# Computed density and volume per atom in crystals of three elements

For 17 crystals of three elements I calculated the density and volume per atom with HSE06, using the unnamed plane-wave code, and the following table sets out the results.

\begin{tabular}{lrr}
\hline
crystal & density (g/cm³) & volume per atom (Å³) \\
\hline
Al5CoPd3 (Imm2) & 6.8 & 14.02 \\
V2Zn5Pt (C222) & 8.7 & 14.85 \\
ZrHf2C3 (I4/mmm) & 10.6 & 12.63 \\
Cr4AlGa (P4/nmm) & 6.9 & 12.19 \\
CaAu2Sn2 (C2/m) & 9.1 & 24.55 \\
ZrNi2Sn (P6\_3/mmc) & 8.6 & 15.73 \\
Ga3AsN2 (Cmc2\_1) & 6.0 & 14.37 \\
NbAl6Mo (P4/mmm) & 4.8 & 15.26 \\
V2CuO6 (P-1) & 3.7 & 13.15 \\
Si6Ge5C (P31m) & 4.0 & 18.97 \\
MgZnO2 (P3m1) & 4.3 & 11.87 \\
Al3Ru3W2 (P-6m2) & 10.9 & 14.26 \\
Zn3GaN4 (P-43m) & 5.7 & 11.79 \\
HfTiO4 (Pmc2\_1) & 4.4 & 18.43 \\
InCuSe2 (P-4m2) & 5.6 & 24.83 \\
MgTi2O5 (Cmcm) & 3.7 & 11.27 \\
ZnCN2 (I-42d) & 3.3 & 13.43 \\
\hline
\end{tabular}

Of the crystals in the table, InCuSe2 has the largest volume per atom (24.83 Å³) and MgTi2O5 the smallest (11.27 Å³). Knowing the density of a crystal in this table tells us little about its volume per atom. To get the density, I divide the mean atomic mass (in u) by the volume per atom (in Å³) and multiply by 1.6605, which gives g/cm³.